### Band gap and maximum atomic spin moment computed for a set of sheets that contain bromine

We calculated the band gap and maximum atomic spin moment of 11 sheets that contain bromine with r2SCAN. The runs were done in the unnamed code. The table below collects the results.

\begin{tabular}{lrr}
\hline
crystal & band gap (eV) & max. spin moment of an atom (μB) \\
\hline
GaNiS2Br2 & 0.00 & 0.222 \\
Cr4Br3ClO4 & 1.47 & 2.452 \\
VBiAs2Br2 & 0.00 & 1.644 \\
VBiP2Br2 & 0.00 & 0.874 \\
CrBrO & 1.41 & 2.453 \\
V2Br3Cl3 & 0.00 & 1.829 \\
MgMnBr4 & 2.95 & 4.516 \\
Cr2BrClO2 & 1.53 & 2.448 \\
CoBr2 & 1.53 & 2.591 \\
RuBr3 & 0.00 & 0.721 \\
CoPd5Br2 & 0.00 & 2.456 \\
\hline
\end{tabular}

The maximum atomic spin moment spans from 0.222 μB for GaNiS2Br2 to 4.516 μB for MgMnBr4. Crystals with a larger maximum atomic spin moment tend to have a larger band gap. The trend is not strict. CoPd5Br2 and Cr2BrClO2 form an exception. CoPd5Br2 leads in maximum atomic spin moment, with 2.456 μB against 2.448 μB. Its band gap is smaller nonetheless, with 0.00 eV against 1.53 eV. CrBrO and CoPd5Br2 have nearly the same maximum atomic spin moment, at 2.453 μB and 2.456 μB. Their band gaps differ clearly, at 1.41 eV and 0.00 eV.